### Table of density, minimum direct gap and formation energy for crystals of space group P3m1

Here are 9 crystals of space group P3m1. The columns show density, minimum direct gap and formation energy. These are calculated values. The method is PBEsol, and the program is SIESTA 5.4.2. The mean atomic mass is not a calculated result. It follows from the formula.

```
crystal	density (g/cm³)	minimum direct gap (eV)	mean atomic mass (u)	formation energy (eV/atom)
Si2GeSnO8	2.492	2.03	31.3	-1.790
Mg3Te2Se	3.627	1.92	67.8	-0.936
MgZnCdS3	3.674	1.79	49.7	-0.956
Zn6Cd2Se3S5	4.773	0.88	63.4	-0.682
Ga6As5P	5.017	0.55	68.7	-0.331
Al2GaInN4	5.089	1.20	36.8	-0.957
Cd4Se3S	5.422	0.72	89.8	-0.571
HgPbS2	6.538	1.16	118.0	-0.317
HgPbSe2	6.945	0.88	141.4	-0.273
```

The density tends to follow the mean atomic mass. Crystals whose mean atomic mass is higher mostly have a density that is higher. Mg3Te2Se and Al2GaInN4 break this trend. Mg3Te2Se has the higher mean atomic mass of the two, 67.8 u against 36.8 u. Yet its density is lower: 3.627 g/cm³ against 5.089 g/cm³. Mg3Te2Se has the heavier atoms. Yet it is the less dense of the two. The reason is volume. Each atom of Mg3Te2Se takes up 31.1 Å³, against 12.0 Å³ for Al2GaInN4. Density is mean atomic mass over volume per atom. The extra volume more than makes up for the extra mass.